**Table of crystals that contain iron with degree of spin polarisation near the Fermi level, density of states near the Fermi level and Fermi velocity**

For 15 crystals that contain iron I ran SCAN calculations in VASP. The table gives the resulting degree of spin polarisation near the Fermi level, density of states near the Fermi level and Fermi velocity. All structures had been relaxed with PBE first.

```
crystal             degree of spin polarisation (%)  DOS within 0.2 eV of the Fermi level (states/eV per atom)  mean Fermi velocity (×10⁵ m/s)
MnAl2Fe (P4/mmm)                              30.97                                                        0.7                             3.5
FeSe (NiAs type)                              42.53                                                        1.0                             2.7
Fe2CoPd (P4/mmm)                              43.06                                                        0.4                             4.7
MnFe2Co (P3m1)                                45.94                                                        1.0                             2.5
MnFePt2 (P4/mmm)                              47.65                                                        0.6                             5.3
FeAgTeO (R3m)                                 47.94                                                        0.5                             4.8
FeAuSe2 (R3m)                                 48.68                                                        0.8                             2.2
MnFe2Ni (P3m1)                                54.70                                                        0.9                             2.7
MnFeNi2 (P4/mmm)                              55.01                                                        0.7                             4.3
FeCo3 (Cu3Au type)                            58.36                                                        0.6                             4.9
FeCo2Ni (P4/mmm)                              62.28                                                        0.7                             4.2
Fe2NiPt (P3m1)                                65.49                                                        0.9                             3.3
FePd (R-3m)                                   68.42                                                        0.9                             4.0
Fe3Pt (Cu3Au type)                            78.52                                                        1.0                             3.1
MgFeO2 (R-3m)                                100.00                                                        0.4                             2.0
```

MgFeO2 has the highest degree of spin polarisation near the Fermi level in the table, 100.00 %. MnAl2Fe has the lowest, 30.97 %. I find no clear relation between the degree of spin polarisation near the Fermi level and the Fermi velocity in this table. For FeSe and Fe2CoPd the degree of spin polarisation near the Fermi level is almost equal (42.53 %, 43.06 %). Their Fermi velocities differ clearly, 2.7 ×10⁵ m/s and 4.7 ×10⁵ m/s.